## Calculated maximum gap near the Fermi level, change in volume per atom and distance to the site's neighbours of point defects in crystals that contain oxygen

The table below lists the maximum gap near the Fermi level, change in volume per atom and distance to the site's neighbours of 11 point defects in crystals that contain oxygen. All values were calculated with PBEsol in the unnamed code.

| crystal | crystal structure | defect | max. gap near the Fermi level (eV) | change in volume (%) | mean distance to neighbours (Å) |
|---|---|---|---|---|---|
| Y2O3 | P-3m1 | 11.1% As | 2.247 | 16.8 | 2.7398 |
| In2O3 | R-3c | As-doped, cell of 40 atoms | 0.578 | 3.9 | 2.5019 |
| SrAl4O7 | C2/c | Se-doped, cell of 24 atoms | 3.156 | 4.6 | 2.3797 |
| BiVO4 | I4_1/a | 3.12% S | 1.635 | 2.7 | 2.2985 |
| NiO | R-3m | S-doped, cell of 28 atoms | 0.450 | 3.2 | 2.1700 |
| BiFeO3 | R3c | Cr-doped, cell of 40 atoms | 0.672 | -2.2 | 2.0611 |
| In2CdO4 | spinel | 25% Ga | 1.024 | -4.6 | 2.0409 |
| TiO2 | I4_1/amd | 2.78% H | 2.216 | -0.1 | 2.0347 |
| Ta3VO10 | Pm | 5% N | 0.586 | 0.4 | 1.9835 |
| Ta2O5 | Cmmm | 20% N, +0.8% biaxial strain in the (001) plane | 1.489 | 0.7 | 1.9199 |
| GeO2 | rutile | 12.5% Fe | 0.480 | -0.9 | 1.8704 |

The two ends of the distance to the site's neighbours column are Y2O3 with 11.1% As, whose value of 2.7398 Å is the largest, and GeO2 with 12.5% Fe, whose value of 1.8704 Å is the smallest. The change in volume per atom mostly follows the distance to the site's neighbours, so that a larger distance to the site's neighbours tends to come with a larger change in volume per atom.

One exception is Cr-doped BiFeO3 compared with Ta2O5 with 20% N: its distance to the site's neighbours is larger, 2.0611 Å against 1.9199 Å, but its change in volume per atom of -2.2 % is smaller than the 0.7 % of Ta2O5 with 20% N. Likewise, In2CdO4 with 25% Ga has a larger distance to the site's neighbours than Ta3VO10 with 5% N (2.0409 Å and 1.9835 Å), while its change in volume per atom is smaller than that of Ta3VO10 with 5% N (-4.6 % and 0.4 %).